**Volume per atom and density across crystals of space group P-3m1**

For 12 crystals of space group P-3m1 the volume per atom and density were computed with r2SCAN+rVV10, using VASP, and the results are listed below.

| crystal | volume per atom (Å³) | density (g/cm³) |
|---|---|---|
| MgZn2O3 | 9.528 | 5.9 |
| Sc2Ge2O5 | 12.855 | 4.5 |
| InBN2 | 13.675 | 4.7 |
| AlBP2 | 13.770 | 3.0 |
| TiPtS4 | 19.326 | 5.3 |
| TiPtSe2S2 | 20.827 | 6.2 |
| BTe | 21.179 | 5.4 |
| HfPtSe2S2 | 22.368 | 7.4 |
| ZrPtSe2S2 | 22.482 | 6.3 |
| NbSnSe2S2 | 22.545 | 5.3 |
| CdGe2Cl6 | 25.029 | 3.5 |
| GaInTe2 | 33.210 | 5.5 |

HfPtSe2S2 has the highest density, at 7.4 g/cm³, while AlBP2 has the lowest, at 3.0 g/cm³. I could not see any consistent connection between the densities and the volumes per atom in this set. The density in g/cm³ is 1.6605 times the mean atomic mass in u divided by the volume per atom in Å³. Compare BTe with GaInTe2: the density is 5.4 g/cm³ versus 5.5 g/cm³, nearly equal, but the volume per atom is 21.179 Å³ versus 33.210 Å³.